### Point defects in crystals that contain selenium: calculated gap between filled and empty levels and outward shift of the neighbours

Here we compare 10 point defects in crystals that contain selenium in terms of their gap between filled and empty levels and outward shift of the neighbours. The values were computed with LDA, using VASP 6.6.1.

```
crystal    crystal structure                                                              defect  gap between filled and empty levels (eV)  mean outward shift of neighbours (Å)
Pb4Te3Se                R-3m                   Se-on-Te antisite (site 2 of 2), cell of 32 atoms                                      0.27                                 −0.10
BiSbTeSe2                  –  Se-on-Te antisite (next to 2 Bi and 4 Sb), sheet, cell of 20 atoms                                      0.54                                 −0.08
Sb4Te3Se3                 Cm                          Sb vacancy (site 3 of 4), cell of 29 atoms                                      0.00                                 −0.06
NaAgSe                P4/nmm                                 Ag-on-Na antisite, cell of 24 atoms                                      0.00                                 −0.04
SrSe2                 I4/mcm                                        Sr vacancy, cell of 23 atoms                                      0.00                                 −0.01
Hg2SeS                 P-4m2                                 Hg-on-Se antisite, cell of 32 atoms                                      0.04                                 −0.01
Sn4Se3S5                 R3m                                  S-on-Se antisite, cell of 24 atoms                                      0.41                                 −0.01
CdHgTeSe                P3m1                                 Hg-on-Cd antisite, cell of 36 atoms                                      0.00                                  0.01
ScBiTeSeS                  –   Se-on-S antisite (next to 2 Bi and 4 Sc), sheet, cell of 20 atoms                                      0.54                                  0.05
HfSeS                      –                                 Hf vacancy, sheet, cell of 35 atoms                                      0.06                                  0.10
```

In this table, the gap between filled and empty levels and the outward shift of the neighbours show no clear relation to each other.